This table gives density and minimum direct gap for 12 crystals that contain nitrogen. None of these values are measured. They come from r2SCAN+D3(BJ) calculations carried out in VASP.

\begin{tabular}{lrrr}
\hline
crystal & structure & density (g/cm³) & minimum direct gap (eV) \\
\hline
GaN & wurtzite & 6.1 & 2.4 \\
FeSn2C6N6 & P-3 & 3.2 & 3.9 \\
B2PN & P-6m2 & 2.1 & 0.6 \\
MgGeN2 & R-3m & 5.6 & 3.6 \\
GaN5O14 & I-4 & 2.5 & 2.1 \\
Ga4PN3 & P-6m2 & 4.1 & 0.5 \\
BSbN2 & R3 & 4.3 & 3.0 \\
ScH4NF4 & I4/mcm & 2.3 & 6.8 \\
AlB3AsN3 & Pmm2 & 3.1 & 1.2 \\
ZnSiN2 & P3m1 & 4.9 & 1.2 \\
B6AsN5 & P-6m2 & 2.7 & 0.5 \\
GaBPN & R3m & 4.5 & 1.1 \\
\hline
\end{tabular}

The 3 crystals that contain phosphorus have a mean minimum direct gap of 0.7 eV, compared with 2.7 eV for the others. In this table there is no clear relation between the density and the minimum direct gap.